This entry collects the work function and mean nearest-neighbour distance of 18 films that contain tantalum. All values come from PBE calculations run in Quantum ESPRESSO.

```
crystal           crystal structure                     film  work function (eV)  mean nearest-neighbour distance (Å)
TiTa(0001)                        –   9 Å, Ta at the surface                 4.9                                2.875
TaW2(010)                      Fmmm                   11.5 Å                 4.8                                2.744
TiTaW2(010)                    Cmm2                    9.2 Å                 4.7                                2.722
TaNb(010)                      Cmme                    7.0 Å                 4.7                                2.807
Ta2CoMo(110)                Heusler                    6.7 Å                 4.6                                2.652
Ta2NbRu3(110)                P4/mmm                    8.7 Å                 4.5                                2.638
TaWN2(11-20)                  P-6m2                    8.7 Å                 4.5                                2.127
Ta3CN2(010)                    Amm2                    9.2 Å                 4.4                                2.053
TaNbRu2(110)                 P4/mmm                    4.3 Å                 4.3                                2.615
TaAl2Ni(100)                  I-4m2                    5.7 Å                 4.3                                2.613
Ta2NbSi3Ge3(001)                 C2                    6.7 Å                 4.3                                2.625
TaVN2(100)                     Imm2                    8.6 Å                 4.3                                2.070
Ta3Nb2N5(11-20)                   –   7 Å, Nb at the surface                 4.0                                2.154
TaNbC2(11-20)                 P-6m2                    6.1 Å                 3.8                                2.111
TaC(001)                          –  11 Å, Ta at the surface                 3.6                                2.185
ZrTa2C3(010)                   Pmmn                    9.1 Å                 3.4                                2.179
Hf2Ta3C5(110)                I4/mmm                    6.8 Å                 3.4                                2.197
HfTaO4(11-20)                  R-3m                    7.1 Å                 2.8                                2.014
```

As a rule, though with exceptions, a crystal whose work function is larger also has a larger mean nearest-neighbour distance. Among the crystals that break the pattern are Ta3CN2(010) and Hf2Ta3C5(110), where a larger work function for Ta3CN2(010) (4.4 eV against 3.4 eV) goes with a smaller mean nearest-neighbour distance (2.053 Å against 2.197 Å). The same pattern is broken again by TaVN2(100) and TaC(001). Here TaVN2(100) shows the larger work function (4.3 eV, while TaC(001) has 3.6 eV), and still the mean nearest-neighbour distance of TaVN2(100), 2.070 Å, is smaller than the 2.185 Å of TaC(001). Separating out the 5 crystals that contain carbon gives a mean work function of 3.7 eV for that group and 4.4 eV for the remainder.